Below are the Debye temperature, density and lattice thermal conductivity at 300 K of 7 crystals that contain zinc, all calculated with PET-OMAD-S in UPET 0.3.1.

| crystal | structure | elastic Debye temperature (K) | density (g/cm³) | lattice thermal conductivity at 300 K (W/(m K)) |
|---|---|---|---|---|
| ZnHg3Te4 | P-43m | 142.1 | 7.44 | 1 |
| ZnCdTe2 | P3m1 | 183.3 | 5.79 | 4 |
| Zn6Te3Se2S | P3m1 | 247.0 | 5.42 | 7 |
| ZnCdO2 | P3m1 | 288.0 | 6.28 | 4 |
| Mg2Zn2CdS5 | I-4m2 | 302.5 | 3.48 | 10 |
| Sr2ZnN2 | I4/mmm | 347.6 | 4.82 | 5 |
| LiZnP | half-Heusler | 502.4 | 3.76 | 9 |

Of all the crystals here, LiZnP has the highest Debye temperature (502.4 K) and ZnHg3Te4 the lowest (142.1 K). There is a tendency for a higher density to come with a lower Debye temperature. ZnCdO2 doesn't follow this. Its density is higher than that of ZnCdTe2 (6.28 g/cm³ against 5.79 g/cm³), yet its Debye temperature, 288.0 K, is higher than the 183.3 K of ZnCdTe2. A mean Debye temperature of 190.8 K holds for the 3 crystals that contain tellurium, compared with 360.1 K for the others.